The table holds calculated degree of spin polarisation near the Fermi level and density. It covers 6 crystals of space group P4/mmm. The calculations used r2SCAN in VASP 6.6.1.

\begin{tabular}{lrr}
\hline
crystal & degree of spin polarisation (\%) & density (g/cm³) \\
\hline
Ba2NbFeO6 & 55 & 6.416 \\
BaSrRu2O6 & 61 & 6.886 \\
Al2CoRh & 48 & 7.283 \\
PrLuSn6 & 37 & 8.223 \\
Sr2ZrRuO6 & 87 & 5.786 \\
FePt & 55 & 14.990 \\
\hline
\end{tabular}

The highest density belongs to FePt, at 14.990 g/cm³. The lowest density belongs to Sr2ZrRuO6, at 5.786 g/cm³. There is a negative tendency. Where the density is higher, the degree of spin polarisation near the Fermi level is mostly lower. Compare FePt and Al2CoRh. The density of FePt is higher: 14.990 g/cm³ against 7.283 g/cm³. But its degree of spin polarisation near the Fermi level is higher: 55 % against 48 %. Not every crystal here has been made. Calculations of this kind cannot tell which ones can be.